In the table that follows, each of 10 crystals that contain germanium is listed with its volume per atom and band gap, as calculated in SIESTA 5.4.2 with WC.

| crystal | structure | volume per atom (Å³) | band gap (eV) |
|---|---|---|---|
| GeSe | rock salt | 22.270 | 0.000 |
| Ti3AlGe | Pm-3m | 20.039 | 0.000 |
| Ta3NbGe2Se2 | C2 | 17.528 | 0.000 |
| Ti4Si7Ge | C2 | 14.147 | 0.000 |
| ZrGe2SnO6 | P4/mmm | 13.477 | 1.291 |
| Sc2SiGeO7 | Cm | 11.913 | 4.484 |
| Ni2Ge | Pnma | 11.632 | 0.000 |
| SiGe3O8 | C2/m | 9.210 | 1.656 |
| SiGeO4 | I4_1md | 8.780 | 2.506 |
| Si3GeO8 | Immm | 8.343 | 3.381 |

The band gap and the volume per atom tend to move in opposite directions: where the band gap is larger, the volume per atom is usually smaller. One exception is ZrGe2SnO6 compared with Ni2Ge. Its band gap of 1.291 eV exceeds the 0.000 eV of Ni2Ge, while its volume per atom of 13.477 Å³ is larger than the 11.632 Å³ of Ni2Ge.